## Computed substitution energy, change in volume per atom, maximum gap near the Fermi level and distance to the site's neighbours of gallium-doped crystals that contain oxygen

Here we have 10 gallium-doped crystals that contain oxygen. Their substitution energy, change in volume per atom, maximum gap near the Fermi level and distance to the site's neighbours were computed with r2SCAN+rVV10, using the unnamed code.

| crystal | crystal structure | defect | substitution energy (eV) | change in volume (%) | max. gap near the Fermi level (eV) | mean distance to neighbours (Å) |
|---|---|---|---|---|---|---|
| SrTiO3 | cubic perovskite | Ga-doped, cell of 40 atoms | 6.064 | 0.0 | 2.341 | 1.9711 |
| Mg3Zn2CdO6 | P31m | Ga-doped, cell of 36 atoms | -0.259 | 0.5 | 1.742 | 1.8630 |
| Al2PbO4 | Ama2 | Ga-doped, cell of 42 atoms | 3.074 | 0.5 | 4.322 | 1.8316 |
| BiFeO3 | R3c | Ga-doped, cell of 40 atoms | -0.791 | -0.2 | 1.845 | 2.0016 |
| PbO | Pbcm | Ga-doped, cell of 32 atoms | 0.355 | -1.3 | 1.150 | 2.0415 |
| Ti3Pb2O8 | C2/m | Ga-doped, cell of 26 atoms | 0.541 | -0.5 | 1.994 | 1.8434 |
| TiNiO3 | R-3 | Ga-doped, cell of 40 atoms | -0.736 | 0.0 | 1.992 | 2.0007 |
| In2O3 | R-3c | Ga-doped, cell of 30 atoms | -0.264 | -2.2 | 1.867 | 2.0419 |
| Sr2NbAlO6 | Fm-3m | Ga-doped, cell of 40 atoms | 3.280 | 1.0 | 3.567 | 1.9478 |
| Ca2SnO4 | Pbam | Ga-doped, cell of 56 atoms | 2.422 | -0.8 | 3.453 | 2.0560 |

- For the maximum gap near the Fermi level, the extremes are Ga-doped Al2PbO4 (4.322 eV) and Ga-doped PbO (1.150 eV).
- The substitution energy and the maximum gap near the Fermi level tend to go up together: where the substitution energy is higher, the maximum gap near the Fermi level is mostly larger as well.
- The tendency does not hold for Ga-doped PbO and Ga-doped TiNiO3. The substitution energy is 0.355 eV for Ga-doped PbO and -0.736 eV for Ga-doped TiNiO3, while the maximum gap near the Fermi level is 1.150 eV and 1.992 eV respectively, so the maximum gap near the Fermi level of Ga-doped PbO is smaller.

All defects here are neutral. Their energies refer to atoms exchanged with the pure elements.